What follows is a table of 12 crystals that contain iodine with their effective electron mass, volume per atom, density and minimum direct gap, each value calculated with PBEsol in Quantum ESPRESSO 7.5.

```
crystal           electron mass (mₑ)  volume per atom (Å³)  density (g/cm³)  minimum direct gap (eV)
RbGeI2Br (Cm)                  0.254                38.782            4.212                     0.73
MgZnPI (Pmm2)                  0.342                27.265            3.769                     1.98
CsSnI2Br (Pmmm)                0.215                42.045            4.623                     1.49
Na3LiI4 (P-43m)                0.345                40.635            2.981                     3.79
CsCuICl (P4/mmm)               0.305                38.048            3.915                     0.36
CaH12I2O6 (P321)               0.367                11.742            2.707                     3.31
Cs6I4O (R-3c)                  0.333                48.069            4.149                     2.13
TlI (CsCl type)                0.274                35.219            7.810                     1.76
NaICl2O2 (Cmcm)                0.954                21.455            3.261                     2.91
RbAgI2 (P-3m1)                 0.231                35.445            5.237                     2.20
TlI (rock salt)                0.271                40.538            6.785                     1.75
Zn2PI (R3m)                    0.156                24.895            4.813                     0.79
```

The effective electron mass follows the minimum direct gap fairly well, in the sense that crystals whose minimum direct gap is larger mostly have a larger effective electron mass too. RbAgI2 and CsCuICl go against the trend. With a minimum direct gap of 2.20 eV, RbAgI2 lies above CsCuICl at 0.36 eV, while its effective electron mass is smaller, at 0.231 mₑ against 0.305 mₑ. No crystal in the table has a minimum direct gap above that of Na3LiI4, which is 3.79 eV, or below that of CsCuICl, which is 0.36 eV.